Calculated mean nearest-neighbour distance and band gap for single layers

Calculations with revPBE+D3(BJ) in GPAW give the mean nearest-neighbour distance and band gap shown here. The set holds 11 single layers.

| crystal | mean nearest-neighbour distance (Å) | band gap (eV) |
|---|---|---|
| BP | 1.8536 | 0.923 |
| AlBP2 | 1.9697 | 1.708 |
| CuSnO2 | 2.0322 | 0.000 |
| MgSnO2 | 2.0648 | 2.464 |
| CdSnO2 | 2.2221 | 1.603 |
| AlP | 2.2711 | 2.402 |
| Ga2TeSe | 2.5155 | 1.342 |
| GaInSe2 | 2.5705 | 1.763 |
| SnTeSe | 2.8106 | 0.000 |
| Sb4Te3Se2S | 2.8766 | 0.721 |
| Bi4Te3Se2S | 2.9603 | 0.989 |

Of all the crystals here, Bi4Te3Se2S has the largest mean nearest-neighbour distance. Its value is 2.9603 Å. The smallest mean nearest-neighbour distance is that of BP, 1.8536 Å. No clear link between mean nearest-neighbour distance and band gap appears here.